Densities of states near the Fermi level of crystals that contain germanium

Listed below are 10 crystals that contain germanium together with their densities of states near the Fermi level, as obtained from calculations with TM in VASP 6.6.1. All calculations used structures that had previously been relaxed with r2SCAN. Unlike the other columns, the mean atomic mass is derived from the formula alone and not from the calculations.

| crystal | structure | DOS within 0.2 eV of the Fermi level (states/eV per atom) | mean atomic mass (u) |
|---|---|---|---|
| In2CdGeBi4 | I-42m | 0.10 | 156.32 |
| LaCuAuGe2 | I-4m2 | 0.27 | 108.94 |
| Ge2Sn3 | Cm | 0.43 | 100.28 |
| Cu2GeSe3 | Imm2 | 0.14 | 72.77 |
| ZrTiGe | P-62m | 0.61 | 70.57 |
| Cu2Ge | antifluorite | 0.39 | 66.57 |
| Cu2Ge | P4/nmm | 0.35 | 66.57 |
| Cu2Ge | P-62m | 0.30 | 66.57 |
| TiVGe | P-62m | 0.79 | 57.15 |
| InCuGe2O6 | R3 | 0.45 | 41.96 |

In general, the mean atomic mass is lower where the density of states near the Fermi level is higher. Against this tendency, Ge2Sn3 has a higher density of states near the Fermi level than Cu2Ge (P-62m) (0.43 states/eV per atom and 0.30 states/eV per atom) but a higher mean atomic mass (100.28 u and 66.57 u). Another case of this kind concerns ZrTiGe and Cu2Ge (antifluorite). The density of states near the Fermi level of ZrTiGe, at 0.61 states/eV per atom, is higher than the 0.39 states/eV per atom found for Cu2Ge (antifluorite). Nevertheless, its mean atomic mass is higher, with 70.57 u compared with 66.57 u. The highest density of states near the Fermi level in the table belongs to TiVGe (0.79 states/eV per atom), whereas the lowest density of states near the Fermi level is found for In2CdGeBi4 (0.10 states/eV per atom).